This file holds mean nearest-neighbour distance and Fermi velocity for 13 crystals of three elements. The values come from PBE calculations run in VASP.

| crystal | structure | mean nearest-neighbour distance (Å) | mean Fermi velocity (×10⁵ m/s) |
|---|---|---|---|
| Hg2TeSe | P4/mmm | 2.9842 | 6.344 |
| MnPtTe2 | P-3m1 | 2.7993 | 5.587 |
| CoCuHg2 | P4/mmm | 2.7704 | 2.801 |
| Cr2CoPb | Heusler | 2.7430 | 2.142 |
| Cr2TlCo | Heusler | 2.7276 | 1.930 |
| CuPbS2 | P4/mmm | 2.6972 | 4.774 |
| ScTaS2 | P-3m1 | 2.5583 | 3.179 |
| Al2CoRu | Heusler | 2.5414 | 4.718 |
| CuSbSe2 | R3m | 2.5340 | 3.409 |
| HfWN2 | P-3m1 | 2.2295 | 4.151 |
| NbVN2 | P4/mmm | 2.1416 | 4.596 |
| TaCrC2 | R-3m | 2.1415 | 3.948 |
| VSiC2 | R3m | 1.9141 | 2.555 |

Among these crystals, the Fermi velocity of Hg2TeSe is highest, at 6.344 ×10⁵ m/s. The Fermi velocity of Cr2TlCo is lowest, at 1.930 ×10⁵ m/s. The Fermi velocity does not follow the mean nearest-neighbour distance in any clear way in these data. The mean nearest-neighbour distance is almost equal for Cr2TlCo and CuPbS2, at 2.7276 Å and 2.6972 Å. The Fermi velocity is not: 1.930 ×10⁵ m/s for Cr2TlCo, 4.774 ×10⁵ m/s for CuPbS2.